We calculate the band gaps of 18 crystals of space group P-3m1 that contain sulfur with HSE06@PBE, running GPAW 26.7.0, and collect the results in this table. The crystal structures come from an earlier relaxation with PBE+D3(BJ). The mean atomic mass does not come from the calculations. It follows directly from the formula.

| crystal | band gap (eV) | mean atomic mass (u) |
|---|---|---|
| Pd3P2S8 | 2.515 | 49 |
| Al2SeS | 1.960 | 41 |
| HfSn4S10 | 1.923 | 65 |
| ZrSn2S6 | 1.858 | 58 |
| ZrSn4S10 | 1.854 | 59 |
| Hf3SnS8 | 1.749 | 76 |
| Hf2SnS6 | 1.738 | 74 |
| Zr2Hf3S10 | 1.670 | 69 |
| PtSn2S6 | 1.349 | 69 |
| GaInSeS | 1.346 | 74 |
| Hf2SeS3 | 1.285 | 89 |
| WMoS4 | 1.278 | 68 |
| In2S3 | 1.270 | 65 |
| W2SeS3 | 1.118 | 90 |
| ZrHf4Se8S2 | 1.015 | 100 |
| ZrHfSe2S2 | 0.974 | 82 |
| PtSnSe2S2 | 0.771 | 89 |
| HfPtSe2S2 | 0.721 | 99 |

Pd3P2S8 has the largest band gap in the table, at 2.515 eV, and HfPtSe2S2 has the smallest, at 0.721 eV. Crystals with a higher mean atomic mass mostly have a smaller band gap. Hf3SnS8 and In2S3 run against this tendency: Hf3SnS8 has the higher mean atomic mass (76 u against 65 u), yet its band gap is larger (1.749 eV against 1.270 eV). Hf2SnS6 and WMoS4 give another counterexample. Compared with WMoS4, Hf2SnS6 shows a higher mean atomic mass (74 u versus 68 u) together with a larger band gap (1.738 eV versus 1.278 eV). For the 3 crystals that contain platinum, the band gap averages 0.947 eV, compared with 1.570 eV for the rest.